This table lists the minimum direct gap and ionisation energy of 16 films with (11-20) faces that contain arsenic, as calculated with HSE06@PBE in GPAW. Relaxation of the structures had been done with PBE in advance.

| crystal | crystal structure | film | minimum direct gap (eV) | ionisation energy (eV) |
|---|---|---|---|---|
| Li3As(11-20) | P6/mmm | 11.3 Å | 1.62 | 4.42 |
| Ga5In10Sb4As11(11-20) | – | 11 Å, Sb at the surface | 1.10 | 5.03 |
| Al4Ga6Sb5As5(11-20) | – | 9 Å, As at the surface | 1.24 | 5.11 |
| Ga5In10As11N4(11-20) | – | 11 Å, N at the surface | 0.35 | 5.15 |
| GaIn2As3(11-20) | – | 11 Å, As at the surface | 1.15 | 5.24 |
| B2SbAs(11-20) | R3m | 7.2 Å | 1.60 | 5.28 |
| AlGa2As3(11-20) | P3m1 | 8.1 Å | 1.94 | 5.49 |
| In3AsP2(11-20) | P3m1 | 6.4 Å | 1.52 | 5.50 |
| Al2GaSb2As(11-20) | P3m1 | 4.3 Å | 2.10 | 5.51 |
| AlInAsP(11-20) | R3m | 10.3 Å | 1.73 | 5.52 |
| GaBAs2(11-20) | R3m | 3.7 Å | 2.08 | 5.83 |
| Al3SbAs2(11-20) | P3m1 | 4.2 Å | 2.55 | 5.83 |
| Al3B3AsN5(11-20) | – | 9 Å, As at the surface | 2.76 | 5.91 |
| AlGa2AsP2(11-20) | P3m1 | 4.0 Å | 2.73 | 6.05 |
| Ga2AsP(11-20) | P3m1 | 4.0 Å | 2.61 | 6.08 |
| PbSbAsO6(11-20) | P312 | 5.2 Å | 4.44 | 8.03 |

Minimum direct gap and ionisation energy tend to rise together here: a higher ionisation energy mostly comes with a larger minimum direct gap. Not every pair follows this. For GaIn2As3(11-20), the ionisation energy is higher than for Li3As(11-20) (5.24 eV against 4.42 eV), but the minimum direct gap is smaller (1.15 eV against 1.62 eV).

Minimum direct gap averages 1.17 eV among the 5 crystals that contain indium and 2.33 eV among the others. Of all entries, PbSbAsO6(11-20) has the largest minimum direct gap, at 4.44 eV, and Ga5In10As11N4(11-20) the smallest, at 0.35 eV.